Results for crystals of space group I4/mmm: minimum direct gap and mean nearest-neighbour distance

Calculated minimum direct gap and mean nearest-neighbour distance for 10 crystals of space group I4/mmm are tabulated here. Method: PBE, program: GPAW 26.7.0.

| crystal | minimum direct gap (eV) | mean nearest-neighbour distance (Å) |
|---|---|---|
| K2MgCl4 | 5.01 | 2.68 |
| Cs2CdF4 | 4.67 | 2.48 |
| CsRb3Br2F2 | 4.15 | 3.29 |
| Sr2SnO4 | 3.03 | 2.16 |
| Cd2SnF6 | 2.75 | 2.40 |
| Ba2GeO4 | 2.54 | 2.18 |
| Cs2HgO2 | 2.18 | 2.36 |
| Sr4Sb2O | 1.16 | 2.87 |
| Cs2InCuBr6 | 0.98 | 2.83 |
| Mg2ZnN2 | 0.54 | 1.98 |

Across these entries the minimum direct gap and the mean nearest-neighbour distance vary without a clear pattern between them. CsRb3Br2F2 has the largest mean nearest-neighbour distance (3.29 Å), Mg2ZnN2 the smallest (1.98 Å).